## Effective hole mass, lattice parameter c and lattice parameter b for a set of crystals of space group Pna2_1

Consider 6 crystals of space group Pna2_1. For each of them, effective hole mass, lattice parameter c and lattice parameter b were calculated with LDA, using SIESTA, and the results are collected in the table.

| crystal | hole mass (mₑ) | c (Å) | b (Å) |
|---|---|---|---|
| MgSiAs2 | 0.288 | 6.5537 | 8.289 |
| LiInSe2 | 0.467 | 6.7537 | 8.303 |
| ZnGeN2 | 0.493 | 5.1592 | 6.377 |
| LiGaSe2 | 0.515 | 6.4988 | 8.133 |
| LiAlSe2 | 0.567 | 6.4604 | 8.162 |
| ZnSiN2 | 1.196 | 4.9753 | 6.177 |

Of all entries, ZnSiN2 shows the largest effective hole mass (1.196 mₑ), while MgSiAs2 shows the smallest (0.288 mₑ). Next, set effective hole mass against lattice parameter c. On the whole, the crystals with a larger effective hole mass are those with a smaller lattice parameter c. LiInSe2 runs against this trend. Its effective hole mass is larger than that of MgSiAs2 (0.467 mₑ against 0.288 mₑ), yet its lattice parameter c is larger (6.7537 Å against 6.5537 Å). Along LiAlSe2 0.567 mₑ, LiGaSe2 0.515 mₑ, LiInSe2 0.467 mₑ, where one element moves down its group, the effective hole mass goes down with each step.